This table gathers calculated minimum direct gaps for 12 crystals of space group Cm. The calculations were done in GPAW with rSCAN. The geometries were not relaxed in this step, but earlier with PBE. The mean atomic mass in the table is not a result of the calculations. It follows directly from the formula.

```
crystal         mean atomic mass (u)  minimum direct gap (eV)
Al5GaP6                         32.5                      2.4
CdSiGe2S5                       49.6                      1.1
SiGe2SnS5                       50.3                      1.3
Al3Ga2As3P2                     50.7                      1.8
Ca4LiGaAs4                      53.7                      0.5
ZnGeSn2O4                       54.9                      2.1
Ga3In2As2P3                     68.2                      0.9
Al3Ga2Sb2As3                    68.9                      0.8
Ge2TeS                          76.2                      0.9
Al3Ga3Bi2Sb3As                  95.7                      0.3
CuAu2TeS3I                     101.0                      0.9
ZnCd3Te2Se2                    102.0                      0.8
```

On the whole, the minimum direct gap goes down as the mean atomic mass goes up: where the mean atomic mass is higher, the minimum direct gap tends to be smaller. The tendency does not hold everywhere. Compare Ge2TeS and Ca4LiGaAs4: the mean atomic mass is 76.2 u for Ge2TeS and 53.7 u for Ca4LiGaAs4, while the minimum direct gap is 0.9 eV for Ge2TeS and 0.5 eV for Ca4LiGaAs4, so the minimum direct gap of Ge2TeS is larger.

We find a further case in ZnGeSn2O4 and CdSiGe2S5. With 54.9 u, the mean atomic mass of ZnGeSn2O4 is higher than the 49.6 u of CdSiGe2S5, yet the minimum direct gap of ZnGeSn2O4, 2.1 eV, is larger than that of CdSiGe2S5, 1.1 eV. Among the crystals that contain phosphorus, 3 in all, the mean minimum direct gap is 1.7 eV, while the remaining crystals average 1.0 eV.